The table below lists 8 sheets that contain selenium with their ionisation energy and layer spacing, all calculated with PBE+D3(BJ) in GPAW.

| crystal | form | ionisation energy (eV) | layer spacing (Å) |
|---|---|---|---|
| PtSeS | 3 layers | 5.0 | 4.80 |
| Pt3Se4S2 | 2 layers | 5.0 | 4.93 |
| AlAuSe2 | 4 layers | 4.8 | 5.43 |
| Zr2HfSe6 | 2 layers | 5.5 | 6.07 |
| Ga3Se2S | 2 layers | 5.6 | 7.90 |
| Bi4Se3S3 | 2 layers | 5.8 | 9.46 |
| Bi2Se3 | turned 180°, Se over Bi | 5.6 | 9.66 |
| Sb2Te2Se | 3 layers | 4.6 | 9.76 |

Looking at the ionisation energy, Bi4Se3S3 comes out on top with 5.8 eV, and Sb2Te2Se comes last with 4.6 eV. Comparing the ionisation energy with the layer spacing across the table shows no clear pattern.